Properties of crystals that contain lutetium: elastic constant C11, Young's modulus and Poisson's ratio

This table collects calculated elastic constant C11, Young's modulus and Poisson's ratio for 10 crystals that contain lutetium. All values come from PET-OMAD-S calculations carried out in UPET 0.3.1.

\begin{tabular}{lrrr}
\hline
crystal & C11 (GPa) & Young's modulus (GPa) & Poisson's ratio \\
\hline
LuRh3B (Pm-3m) & 328.51 & 194.3 & 0.3272 \\
LuPt3 (Cu3Au type) & 263.48 & 221.0 & 0.3066 \\
LuH2 (fluorite) & 236.22 & 226.8 & 0.1532 \\
LuRu (CsCl type) & 218.49 & 139.9 & 0.3226 \\
LuPd2Si2 (I4/mmm) & 171.42 & 114.7 & 0.3573 \\
LuPtSb (half-Heusler) & 168.06 & 125.8 & 0.2936 \\
LuYAl6 (P4/mmm) & 136.87 & 133.9 & 0.1836 \\
LuPd2Pb (Heusler) & 119.58 & 67.1 & 0.3942 \\
LuAg2 (I4/mmm) & 109.04 & 92.2 & 0.3280 \\
LuIn3 (Cu3Au type) & 80.59 & 53.3 & 0.3585 \\
\hline
\end{tabular}

No crystal in the table exceeds the Poisson's ratio of LuPd2Pb, which is 0.3942, and none falls below that of LuH2, which is 0.1532. Crystals with a higher Young's modulus tend to have a lower Poisson's ratio, although the relation is not strict. Compared with LuPtSb, LuRh3B has the higher Young's modulus (194.3 GPa against 125.8 GPa) and yet the higher Poisson's ratio (0.3272 against 0.2936).